### Table of Poisson's ratio and bulk modulus for crystals of space group Cmmm

The table lists the Poisson's ratio and bulk modulus of 13 crystals of space group Cmmm, all calculated with PBEsol in the unnamed code.

```
crystal      Poisson's ratio  bulk modulus (GPa)
TaCo2Mo               0.3540              260.95
TaNbMo2               0.3468              236.77
SrCo2O3               0.3142              107.57
TaNbAl10Pt4           0.3092              149.26
NbWO4                 0.3048              279.04
Ba2Cu3O5              0.3046              104.69
TaW7                  0.2987              307.77
HfTaMo4               0.2982              229.77
Al4Ni3Cu              0.2960              163.25
SnPb3S4               0.2712               60.10
Ti2NbVN4              0.2552              316.65
Y3HfN4                0.2027              198.60
ThTiB4                0.1587              211.11
```

Of all entries, TaCo2Mo shows the highest Poisson's ratio and ThTiB4 the lowest Poisson's ratio. For these crystals, the bulk modulus and the Poisson's ratio appear unrelated.